# Mean nearest-neighbour distance and formation energy of crystals that contain tungsten

Tabulated are calculated mean nearest-neighbour distance and formation energy (PBE, Quantum ESPRESSO 7.5) for 7 crystals that contain tungsten. The mean atomic mass is not a calculated result but follows from the formula.

```
crystal,mean atomic mass (u),mean nearest-neighbour distance (Å),formation energy (eV/atom)
Nb2WMo (Cmm2),116,2.75,-0.0524
WMoSe6 (P4mm),94,2.35,0.1101
VWGe4 (P4/mmm),88,2.67,-0.0381
W3MoSi7Ge (I4mm),76,2.61,-0.3138
W2MoSi6 (C2/m),70,2.61,-0.3883
TiWN2 (R-3m),65,2.13,-0.8098
HfTi2WC4 (C2/m),63,2.18,-0.7084
```

A higher formation energy tends to go with a higher mean atomic mass. WMoSe6 and Nb2WMo run against this trend. The formation energy of WMoSe6 is higher (0.1101 eV/atom against -0.0524 eV/atom), but its mean atomic mass is lower (94 u against 116 u).

Extremes of formation energy: WMoSe6 at 0.1101 eV/atom and TiWN2 at -0.8098 eV/atom. A mean formation energy of -0.1611 eV/atom holds for the 4 crystals that contain molybdenum, compared with -0.5188 eV/atom for the others.